Below are the mean nearest-neighbour distance, Young's modulus and maximum zone-centre phonon frequency without LO shift of 13 crystals of four elements. Each value was computed with MACE-MPA-0 in MACE.

| crystal | mean nearest-neighbour distance (Å) | Young's modulus (GPa) | max. phonon at Γ, no LO shift (cm⁻¹) |
|---|---|---|---|
| Mn5NiGeSn (Amm2) | 2.559 | 128.56 | 233.8 |
| BaZr2PbO6 (Cmcm) | 2.238 | 173.46 | 734.0 |
| ScVAlAs (Pmn2_1) | 2.551 | 117.51 | 320.7 |
| Li2NbVO6 (Amm2) | 1.852 | 46.76 | 890.8 |
| CaMoSnO6 (P312) | 2.026 | 111.97 | 720.5 |
| CrCoRuSi (F-43m) | 2.511 | 165.41 | 276.8 |
| TaNbV2O8 (C2/m) | 2.002 | 187.97 | 754.8 |
| MnFe5Ge2Sn2 (Cm) | 2.546 | 118.37 | 211.6 |
| Ni4Ir4Si5Ge3 (Pm) | 2.373 | 191.97 | 390.9 |
| BeAg2PbSe4 (I-4) | 2.403 | 33.08 | 466.3 |
| AlGa2As2N (Imm2) | 2.149 | 94.66 | 409.3 |
| TiGe2SnO6 (R3m) | 1.957 | 63.80 | 677.0 |
| AlGa7Sb2As6 (Pm) | 2.508 | 74.32 | 331.2 |

No crystal in the table exceeds the mean nearest-neighbour distance of Mn5NiGeSn, which is 2.559 Å, and none falls below that of Li2NbVO6, which is 1.852 Å. With some exceptions, the crystals with larger mean nearest-neighbour distances are those with lower maximum zone-centre phonon frequencies without LO shift. The tendency does not hold for BaZr2PbO6 and TiGe2SnO6. The mean nearest-neighbour distance of BaZr2PbO6, 2.238 Å, is larger than that of TiGe2SnO6, 1.957 Å, but its maximum zone-centre phonon frequency without LO shift, 734.0 cm⁻¹, is higher than the 677.0 cm⁻¹ of TiGe2SnO6.